## Formation energy and mean nearest-neighbour distance of crystals that contain zirconium

For each of 11 crystals that contain zirconium, the following table gives the formation energy and mean nearest-neighbour distance as calculated with MACE-MPA-0 in MACE.

| crystal | formation energy (eV/atom) | mean nearest-neighbour distance (Å) |
|---|---|---|
| ZrGeO4 (P2_1/m) | -2.57 | 1.859 |
| ZrHf2SnO8 (Pmm2) | -3.12 | 2.065 |
| ZrHfSn2Pb4O12 (Amm2) | -2.09 | 2.147 |
| ZrSn2Pb3O9 (Cmmm) | -1.86 | 2.189 |
| ZrHf3O8 (Pm-3m) | -3.61 | 2.203 |
| ZrNb2N3 (I4/mmm) | -1.24 | 2.203 |
| ZrCu6W (Pmm2) | 0.11 | 2.579 |
| ZrTa3Si4 (Pmm2) | -0.30 | 2.612 |
| Ca3Zr2Te3S4 (I4mm) | -1.30 | 2.658 |
| ZrPt (Cmcm) | -1.08 | 2.764 |
| Zr6VTe2 (P-62m) | -0.45 | 2.842 |

There is a general tendency for the mean nearest-neighbour distance to be larger where the formation energy is higher. Compared with ZrPt, ZrCu6W has a higher formation energy (0.11 eV/atom vs. -1.08 eV/atom) and still a smaller mean nearest-neighbour distance (2.579 Å vs. 2.764 Å), contrary to the trend. Across the table, the formation energy ranges from -3.61 eV/atom for ZrHf3O8 to 0.11 eV/atom for ZrCu6W. Splitting the table into the 5 crystals that contain oxygen and the rest gives mean values of formation energy of -2.65 eV/atom and -0.71 eV/atom, respectively.